Results for point defects in crystals that contain silicon: change in volume per atom, density of states near the Fermi level and distance to the site's neighbours

I ran PBE calculations in VASP 6.6.1 for 15 point defects in crystals that contain silicon, and the table gives the resulting change in volume per atom, density of states near the Fermi level and distance to the site's neighbours.

| crystal | crystal structure | defect | change in volume (%) | DOS within 0.4 eV of the Fermi level (states/eV per atom) | mean distance to neighbours (Å) |
|---|---|---|---|---|---|
| MoSiC2 | P6_3mc | 25% N | -3.20 | 0.51 | 1.948 |
| ZnSiSb2 | P3m1 | 11.1% Ga | 0.10 | 0.25 | 2.738 |
| LaAu2Si2 | I4/mmm | Ag-doped, cell of 25 atoms | 0.02 | 0.29 | 2.631 |
| CoNiSi4 | P4/mmm | Pt-doped, cell of 24 atoms | 3.19 | 0.21 | 2.463 |
| TiPtSi2 | Pmn2_1 | 25% Ta | 0.91 | 0.44 | 2.742 |
| Ti3Co2NiSi3 | Amm2 | Hf-doped, cell of 36 atoms | 1.02 | 0.76 | 2.864 |
| NiPdSi2 | P2_1/m | Au-doped, cell of 32 atoms | 0.92 | 0.34 | 2.687 |
| TiSi2 | Fddd | 8.33% V | -0.93 | 0.35 | 2.650 |
| PtSi | Pnma | 25% Ag | 3.33 | 0.32 | 2.761 |
| YbScSi2 | Amm2 | 12.5% Ga, +0.75% biaxial strain in the (100) plane | 0.96 | 0.60 | 2.493 |
| PdSi | Pnma | 25% Ga | 1.49 | 0.24 | 2.646 |
| PtIrSi2 | P2_1/m | 25% Ga | 1.93 | 0.25 | 2.562 |
| Ni2PtIrSi4 | Pm | 12.5% Pd, −1% biaxial strain in the (100) plane | 0.90 | 0.26 | 2.644 |
| CoNi3Si4 | R3 | Pt-doped, cell of 32 atoms | 2.40 | 0.36 | 2.524 |
| Pd2SiGe | Pmn2_1 | 25% Ga | -0.51 | 0.28 | 2.683 |

Plotting the change in volume per atom against the density of states near the Fermi level for these crystals gave no clear pattern. Of all the crystals in the table, Hf-doped Ti3Co2NiSi3 came out with the highest density of states near the Fermi level, 0.76 states/eV per atom, while Pt-doped CoNiSi4 came out with the lowest density of states near the Fermi level, 0.21 states/eV per atom. I split the table into the 3 crystals that contain titanium and the remainder. The mean density of states near the Fermi level was 0.52 states/eV per atom for the first group and 0.33 states/eV per atom for the second.